Calculated electron affinity, band gap, ionisation energy and mean nearest-neighbour distance, films that contain tin

This entry records the electron affinity, band gap, ionisation energy and mean nearest-neighbour distance of 10 films that contain tin. The values came from PBEsol calculations run in VASP.

```
crystal           crystal structure                    film  electron affinity (eV)  band gap (eV)  ionisation energy (eV)  mean nearest-neighbour distance (Å)
SnSiO4(100)                     I-4                   5.3 Å                    5.24           2.49                   7.730                               1.7072
Zr3Sn2O10(110)                    –  7 Å, Sn at the surface                    4.21           2.64                   6.849                               2.0047
Sr2TiSnO6(100)                 I4/m                   5.6 Å                    2.44           3.06                   5.500                               2.0056
SnO2(100)                  P4_2/mnm                   4.8 Å                    6.25           1.81                   8.056                               2.0171
Hf3Sn3Se4O8(010)                  –  7 Å, Se at the surface                    5.25           0.53                   5.777                               2.1439
ZnSnSbP(110)                      –   9 Å, P at the surface                    4.60           0.29                   4.891                               2.4988
Ca2ZrSnS6(010)               P2_1/c                  14.0 Å                    5.17           0.91                   6.080                               2.5282
MgSnSb2(11-20)                  R3m                   9.3 Å                    4.50           0.30                   4.806                               2.7672
Sn4PbTe4Se(100)              I4/mmm                   8.8 Å                    4.14           0.24                   4.384                               2.9396
RbSn3(0001)                P6_3/mmc                   5.4 Å                    2.96           0.51                   3.478                               3.2371
```

The largest band gap in the table was found for Sr2TiSnO6(100), at 3.06 eV. The smallest band gap was that of Sn4PbTe4Se(100), at 0.24 eV. In most cases, a crystal with a larger band gap showed a smaller mean nearest-neighbour distance. Sr2TiSnO6(100) and SnSiO4(100) were one exception. Although Sr2TiSnO6(100) had the larger band gap (3.06 eV, against 2.49 eV for SnSiO4(100)), its mean nearest-neighbour distance of 2.0056 Å was larger than the 1.7072 Å of SnSiO4(100). The 5 crystals that contain oxygen had a mean band gap of 2.11 eV. The others had a mean of 0.45 eV.